For 9 crystals that contain mercury, I calculated the density and volume per atom with PET-OMAD-S, using UPET 0.3.1. The values are collected below. The mean atomic mass requires no calculation beyond the formula itself.

```
crystal,structure,mean atomic mass (u),density (g/cm³),volume per atom (Å³)
Hg2Pb,P6/mmm,203,13.355,25.215
NaHg3,Cu3Au type,156,11.183,23.192
Hg3AsP,P-6m2,142,9.267,25.361
Cd2HgTe3,Pm,135,6.505,34.385
ZnHg5SeS5,P2,109,7.330,24.687
Zn3HgSe4,P-43m,89,6.204,23.842
Ti3Hg,Pm-3n,86,8.529,16.752
Zn2Cd2HgS5,Cm,72,5.302,22.440
HgSi4,Fmmm,63,5.603,18.547
```

The mean atomic mass and the volume per atom broadly rise together. Crystals with a higher mean atomic mass mostly also have a larger volume per atom. One departure from the trend: Hg2Pb has a higher mean atomic mass than Cd2HgTe3 (203 u versus 135 u), while its volume per atom is smaller (25.215 Å³ versus 34.385 Å³). At the upper end of the volume per atom values is Cd2HgTe3 with 34.385 Å³. At the lower end is Ti3Hg with 16.752 Å³.